### Net spin moments per atom of crystals that contain titanium

The net spin moments per atom listed here for 11 crystals that contain titanium are calculated values. We obtained them with PW91 in SIESTA 5.4.2. The atomic positions and cell shapes were taken from a prior relaxation with PBEsol. Keep in mind that the mean atomic mass is fixed by the formula alone and is not a calculated result.

| crystal | structure | mean atomic mass (u) | net moment per atom (μB) |
|---|---|---|---|
| Hf2TiTaO8 | P2 | 59.5 | 0.08 |
| Ti2ZnNiO6 | R3 | 31.6 | 0.20 |
| TiNi | I4/mmm | 53.3 | 0.04 |
| Hf2TiVO8 | P2 | 48.6 | 0.08 |
| TiCo2Cu | P3m1 | 57.3 | 0.76 |
| Ti2CdNiO6 | R3 | 36.3 | 0.20 |
| TiVO4 | Pc | 27.1 | 0.17 |
| TiCrSb2 | P-3m1 | 85.8 | 0.51 |
| Sr2TiMnO6 | P4/mmm | 37.4 | 0.30 |
| TiBO3 | R-3c | 21.3 | 0.20 |
| Hf2TiNbO8 | P2 | 52.1 | 0.00 |

Of the crystals listed, TiCo2Cu has the largest net spin moment per atom (0.76 μB) and Hf2TiNbO8 the smallest (0.00 μB). The net spin moment per atom and the mean atomic mass do not follow each other in any clear way here. Of the crystals in the table, 8 contain oxygen. Their net spin moment per atom averages 0.15 μB, while the other crystals average 0.44 μB.